Calculated formation energy and volume per atom are given for 8 crystals that contain magnesium, using SevenNet-0 as implemented in SevenNet. Mean atomic masses follow directly from the chemical formulae and were not computed.

```
crystal     structure  formation energy (eV/atom)  mean atomic mass (u)  volume per atom (Å³)
MgSn4Se2S3         Cm                       -0.59                  75.3                  25.1
LiMg14Ga         Amm2                       -0.03                  26.1                  22.1
MgCu4Sn         F-43m                       -0.11                  66.2                  14.7
MgSi2SnO6        C2/c                       -2.47                  29.5                  13.8
MgZn5O6            Cm                       -1.67                  37.3                  12.4
MgZn3O4            Pm                       -1.77                  35.6                  12.4
MgGeO3           Cmcm                       -2.03                  29.0                   9.4
MgTiB2O6          R-3                       -2.72                  19.0                   9.4
```

The data show a tendency for volume per atom to be larger where formation energy is higher. Compared with MgSi2SnO6, MgZn5O6 has a higher formation energy (-1.67 eV/atom versus -2.47 eV/atom) and yet a smaller volume per atom (12.4 Å³ versus 13.8 Å³).